## Computed ionisation energy, mean nearest-neighbour distance and band gap of selected films that contain sulfur

The ionisation energy, mean nearest-neighbour distance and band gap in this table were calculated for 11 films that contain sulfur with PBEsol. The calculations were run in SIESTA 5.4.2.

```json
[
  {"crystal": "HgS(110)", "crystal structure": "zinc blende", "film": "10.4 Å", "ionisation energy (eV)": 5.417, "mean nearest-neighbour distance (Å)": 2.5091, "band gap (eV)": 0.81},
  {"crystal": "SiSnSO3(010)", "crystal structure": "–", "film": "9 Å, S at the surface", "ionisation energy (eV)": 5.398, "mean nearest-neighbour distance (Å)": 1.8464, "band gap (eV)": 0.97},
  {"crystal": "CdS(110)", "crystal structure": "zinc blende", "film": "12.5 Å", "ionisation energy (eV)": 6.062, "mean nearest-neighbour distance (Å)": 2.4972, "band gap (eV)": 1.65},
  {"crystal": "Pb2SeS(11-20)", "crystal structure": "R-3m", "film": "4.2 Å", "ionisation energy (eV)": 4.685, "mean nearest-neighbour distance (Å)": 2.7599, "band gap (eV)": 1.67},
  {"crystal": "Ba2ZrS4(100)", "crystal structure": "I4/mmm", "film": "4.9 Å", "ionisation energy (eV)": 4.643, "mean nearest-neighbour distance (Å)": 2.6335, "band gap (eV)": 1.68},
  {"crystal": "CdHgS2(11-20)", "crystal structure": "P3m1", "film": "4.2 Å", "ionisation energy (eV)": 5.817, "mean nearest-neighbour distance (Å)": 2.4591, "band gap (eV)": 2.22},
  {"crystal": "Mg5Te2S3(100)", "crystal structure": "I-4m2", "film": "8.6 Å", "ionisation energy (eV)": 5.468, "mean nearest-neighbour distance (Å)": 2.5289, "band gap (eV)": 2.28},
  {"crystal": "MgCdS2(11-20)", "crystal structure": "P3m1", "film": "4.1 Å", "ionisation energy (eV)": 6.364, "mean nearest-neighbour distance (Å)": 2.4161, "band gap (eV)": 3.10},
  {"crystal": "Si4SO7(110)", "crystal structure": "–", "film": "12 Å, S at the surface", "ionisation energy (eV)": 6.902, "mean nearest-neighbour distance (Å)": 1.6611, "band gap (eV)": 3.12},
  {"crystal": "KYS2(11-20)", "crystal structure": "R-3m", "film": "4.1 Å", "ionisation energy (eV)": 5.066, "mean nearest-neighbour distance (Å)": 2.7134, "band gap (eV)": 3.14},
  {"crystal": "PbSO3(010)", "crystal structure": "P2_1/m", "film": "5.3 Å", "ionisation energy (eV)": 6.155, "mean nearest-neighbour distance (Å)": 1.7373, "band gap (eV)": 3.23}
]
```

Si4SO7(110) shows the highest ionisation energy in the table (6.902 eV), while the lowest belongs to Ba2ZrS4(100) (4.643 eV). The mean nearest-neighbour distance and the ionisation energy tend to move in opposite directions: a larger mean nearest-neighbour distance usually comes with a lower ionisation energy.

Not every pair follows the pattern. For CdS(110) and SiSnSO3(010), the mean nearest-neighbour distances are 2.4972 Å and 1.8464 Å, so CdS(110) has the larger mean nearest-neighbour distance, yet the ionisation energies are 6.062 eV and 5.398 eV, and the ionisation energy of CdS(110) is the higher one. Among the 3 crystals that contain oxygen, the ionisation energy averages 6.152 eV, while the others average 5.440 eV.